The table lists the bulk modulus, volume per atom and Poisson's ratio of 9 crystals of space group Pmm2 that contain germanium, which we calculate with MACE-MPA-0 in MACE.

| crystal | bulk modulus (GPa) | volume per atom (Å³) | Poisson's ratio |
|---|---|---|---|
| Si2Ge3Sn2C | 57 | 21.6 | 0.365 |
| AlGe2Sn | 64 | 21.3 | 0.358 |
| GeSnPb3C3 | 79 | 20.7 | 0.309 |
| Zr2Pt2SiGe3 | 130 | 17.4 | 0.319 |
| Zr2Pt2Si3Ge | 125 | 16.9 | 0.300 |
| Pd2SiGe | 123 | 15.0 | 0.348 |
| Hf3Si2Ge2SnO16 | 213 | 10.7 | 0.276 |
| HfSi2Ge2Sn3O16 | 209 | 10.7 | 0.270 |
| HfSi2GeO8 | 234 | 9.6 | 0.262 |

A larger volume per atom largely goes together with a lower bulk modulus, though not for every pair of crystals. Zr2Pt2SiGe3 departs from this trend: its volume per atom is larger than that of Pd2SiGe (17.4 Å³ against 15.0 Å³), yet its bulk modulus is higher (130 GPa against 123 GPa). The largest volume per atom belongs to Si2Ge3Sn2C, with 21.6 Å³. At the other end, the volume per atom of HfSi2GeO8 is smallest, with 9.6 Å³. The 3 crystals that contain oxygen have a mean volume per atom of 10.3 Å³, and the others one of 18.8 Å³.